The table below lists the elastic constant C11 and elastic constant C12 of 11 crystals that contain sulfur, calculated with PBEsol in VASP 6.6.1.

| crystal | C11 (GPa) | C12 (GPa) |
|---|---|---|
| SO2 (P4_32_12) | 7.88 | 3.61 |
| AlGaCdS4 (I-4) | 61.61 | 27.64 |
| Hg5Se4S (R3m) | 77.49 | 42.55 |
| Hg5SeS4 (I-4m2) | 85.26 | 37.09 |
| MgZnCd4S6 (P3m1) | 86.66 | 51.41 |
| CdPbS2 (P4/mmm) | 106.57 | 65.56 |
| LiCuS (half-Heusler) | 126.96 | 52.42 |
| PdSbS (P2_13) | 174.22 | 72.19 |
| Al2CS (I-42d) | 174.53 | 85.49 |
| V3S2 (R32) | 193.37 | 135.35 |
| ZrS (rock salt) | 355.12 | 45.74 |

Sorting the table by elastic constant C11 shows the elastic constant C12 generally increasing as well, with some exceptions. For ZrS and CdPbS2 the pattern is reversed: ZrS has the higher elastic constant C11 (355.12 GPa vs 106.57 GPa) but the lower elastic constant C12 (45.74 GPa vs 65.56 GPa). The highest elastic constant C12 in the table belongs to V3S2, at 135.35 GPa, and the lowest to SO2, at 3.61 GPa.